### Table of density of states near the Fermi level and net spin moment per atom for crystals of two elements

The density of states near the Fermi level and net spin moment per atom were calculated for 9 crystals of two elements. The method is r2SCAN. The program is VASP. All structures had been relaxed with PBE first. That is a different method from the one used here.

| crystal | DOS within 0.2 eV of the Fermi level (states/eV per atom) | net moment per atom (μB) |
|---|---|---|
| NiCu5 (P-6m2) | 0.438 | 0.0 |
| VO2 (I4_1/amd) | 0.576 | 0.3 |
| FeB (Pnma) | 0.568 | 1.0 |
| FeNi3 (Pmmn) | 0.710 | 1.3 |
| FeNi2 (I4/mmm) | 0.645 | 1.4 |
| FeCo7 (P4/mmm) | 0.662 | 1.9 |
| MnCo3 (Pmmm) | 0.719 | 2.2 |
| Fe7Pd (Cmmm) | 0.689 | 2.4 |
| MnFe7 (P2/m) | 0.791 | 2.7 |

The density of states near the Fermi level ranges from 0.438 states/eV per atom for NiCu5 to 0.791 states/eV per atom for MnFe7. Crystals with a higher density of states near the Fermi level mostly have a larger net spin moment per atom.

The tendency does not hold for FeNi3 and FeCo7. The density of states near the Fermi level of FeNi3 is higher (0.710 states/eV per atom, against 0.662 states/eV per atom for FeCo7). Its net spin moment per atom is smaller (1.3 μB, against 1.9 μB). The mean density of states near the Fermi level is 0.677 states/eV per atom for the crystals that contain iron. There are 6 of them. The mean for all other crystals is 0.578 states/eV per atom.